## Calculated band gap, volume per atom and formation energy of crystals that contain silicon

For 12 crystals that contain silicon, the band gap, volume per atom and formation energy were calculated with AM05, using Quantum ESPRESSO, and are summarised in the table. Mean atomic masses were determined from the formulae and are not outputs of the calculations.

```
crystal,mean atomic mass (u),band gap (eV),volume per atom (Å³),formation energy (eV/atom)
ZnSiN2 (P3m1),30.37,0.73,10.5,-0.51
Si3N4 (Fd-3m),20.04,3.25,8.3,-1.07
Sc2SiGeO7 (Cm),27.51,4.49,12.0,-2.84
Si3N4 (I-43d),20.04,3.94,9.7,-1.06
Si3Sn5 (Cm),84.73,0.00,28.8,0.14
TiSiC2 (P6_3mc),24.99,1.14,11.6,-0.07
RuSi (rock salt),64.58,0.00,14.1,0.00
Si3N4 (P6_3/m),20.04,4.16,10.5,-1.15
Si3Ge (P-4m2),39.22,0.30,20.7,0.01
RuSi (P2_13),64.58,0.23,12.8,-0.74
HfPdSi (half-Heusler),104.33,0.71,18.1,-0.78
Zr2RuSi (P6_3/mmc),77.90,0.00,18.3,-0.26
```

A larger volume per atom mostly goes with a higher mean atomic mass. An exception is seen for Si3Ge and HfPdSi: Si3Ge has the larger volume per atom of the two (20.7 Å³ against 18.1 Å³), yet its mean atomic mass is lower (39.22 u against 104.33 u).

Among the 4 crystals that contain nitrogen, the volume per atom averages 9.8 Å³, against 17.1 Å³ among the others. Values of the volume per atom range from 8.3 Å³ for Si3N4 (Fd-3m) to 28.8 Å³ for Si3Sn5.

With AM05, band gaps are usually found to be smaller than measured values.